Below are 12 crystals that contain gallium with their volume per atom and density, as calculated using VASP with PBE. The mean atomic mass is not a calculated result. It follows directly from the formula.

| crystal | mean atomic mass (u) | volume per atom (Å³) | density (g/cm³) |
|---|---|---|---|
| GaH6 (Pm-3m) | 10.8 | 13.66 | 1.3 |
| Sr3Ga (I4/mmm) | 83.1 | 38.53 | 3.6 |
| Ga2PtS4 (P3m1) | 66.1 | 24.27 | 4.5 |
| Al3Ga2Sb5 (Cm) | 82.9 | 30.20 | 4.6 |
| GaSeF (F222) | 55.9 | 19.07 | 4.9 |
| AlGa2Sb3 (P6_3mc) | 88.6 | 30.03 | 4.9 |
| GaInAs2 (Ima2) | 83.6 | 26.67 | 5.2 |
| AlGa3Sb2 (P-4m2) | 79.9 | 24.82 | 5.3 |
| Ga2PdS2 (P4/mbm) | 62.0 | 18.55 | 5.5 |
| Ga6GeTe (R-3) | 77.3 | 21.88 | 5.9 |
| GaInN2 (P3m1) | 53.1 | 13.91 | 6.3 |
| TaGa2 (F-43m) | 106.8 | 18.85 | 9.4 |

Of all entries, Sr3Ga has the largest volume per atom at 38.53 Å³, while GaH6 has the smallest at 13.66 Å³. Where volume per atom is larger, mean atomic mass is usually higher too.

Compare Al3Ga2Sb5 with TaGa2. The volume per atom of Al3Ga2Sb5 is larger (30.20 Å³ against 18.85 Å³), yet its mean atomic mass (82.9 u) is lower than that of TaGa2 (106.8 u). Close in volume per atom (19.07 Å³ vs. 18.85 Å³), GaSeF and TaGa2 still differ clearly in mean atomic mass: 55.9 u against 106.8 u. Mean volume per atom: 28.35 Å³ for the 3 crystals that contain antimony, 21.71 Å³ for all others.

Volumes from PBE tend to be slightly larger than measured ones, which makes the densities slightly too low.